Using the unnamed code, the density and volume per atom of the 12 crystals that contain oxygen collected in this table were computed with r2SCAN+D3(BJ)-ATM. As for the mean atomic mass, it is fixed by the formula and does not depend on the calculations.

| crystal | structure | mean atomic mass (u) | density (g/cm³) | volume per atom (Å³) |
|---|---|---|---|---|
| HfO2 | P4_2/mnm | 70.16 | 9.311 | 12.51 |
| ScTaO4 | P2/c | 48.32 | 6.931 | 11.58 |
| Sn2Sb2O7 | Fd-3m | 53.90 | 6.804 | 13.16 |
| ZnIn2SnO6 | P-6m2 | 50.97 | 6.718 | 12.60 |
| TeO3 | R-3c | 43.90 | 6.379 | 11.43 |
| SnSiO4 | P-42_1m | 35.13 | 5.974 | 9.77 |
| ScAlGaInO6 | Cm | 35.25 | 5.364 | 10.91 |
| GaI3O9 | P6_3 | 45.72 | 5.238 | 14.50 |
| Cs2O | Pnnm | 93.94 | 4.861 | 32.09 |
| Ti3SnO8 | C222 | 32.53 | 4.516 | 11.96 |
| ZnH2O2 | P-3m1 | 19.88 | 4.143 | 7.97 |
| MgO | P4_2/mnm | 20.15 | 2.736 | 12.23 |

Crystals with a higher density tend to have a higher mean atomic mass as well. One deviation concerns ScTaO4 and Cs2O, where the density is higher for ScTaO4 (6.931 g/cm³, compared with 4.861 g/cm³ for Cs2O) but the mean atomic mass of ScTaO4 (48.32 u) is lower than that of Cs2O (93.94 u). The lower density of Cs2O compared with ScTaO4 comes from the volume per atom, which is 32.09 Å³ against 11.58 Å³. This larger volume more than makes up for the heavier atoms of Cs2O. Likewise, SnSiO4 shows the higher density when compared with GaI3O9 (5.974 g/cm³ and 5.238 g/cm³, respectively), but its mean atomic mass is lower (35.13 u against 45.72 u). The volume per atom explains why GaI3O9 is less dense than SnSiO4 even though its atoms are heavier. At 14.50 Å³ against 9.77 Å³, the larger room per atom in GaI3O9 lowers its density below that of SnSiO4. The lowest density is found for MgO (2.736 g/cm³), the highest density for HfO2 (9.311 g/cm³).